Crystals of space group P3m1: calculated elastic constant C13, mean nearest-neighbour distance and refractive index

The table below lists the elastic constant C13, mean nearest-neighbour distance and refractive index of 8 crystals of space group P3m1, which I calculated with PBEsol in Quantum ESPRESSO 7.5.

| crystal | C13 (GPa) | mean nearest-neighbour distance (Å) | long-wavelength refractive index |
|---|---|---|---|
| MgBeCdS3 | 47.22 | 2.2854 | 2.28 |
| MgZnCd2S4 | 44.46 | 2.4195 | 2.37 |
| Zn2CdS3 | 47.26 | 2.3469 | 2.51 |
| AlBN2 | 112.53 | 1.6414 | 2.22 |
| TiZnN2 | 116.97 | 1.9721 | 3.50 |
| Al3AsP2 | 43.61 | 2.3808 | 2.94 |
| ScAl2InN4 | 112.59 | 1.9472 | 2.44 |
| B3SbAs2 | 40.01 | 2.0877 | 3.24 |

The lowest refractive index belonged to AlBN2 (2.22) and the highest refractive index to TiZnN2 (3.50). The refractive index did not follow the mean nearest-neighbour distance in any clear way here. I split the table into the 3 crystals that contain sulfur and the remainder. The mean refractive index was 2.39 for the first group and 2.87 for the second.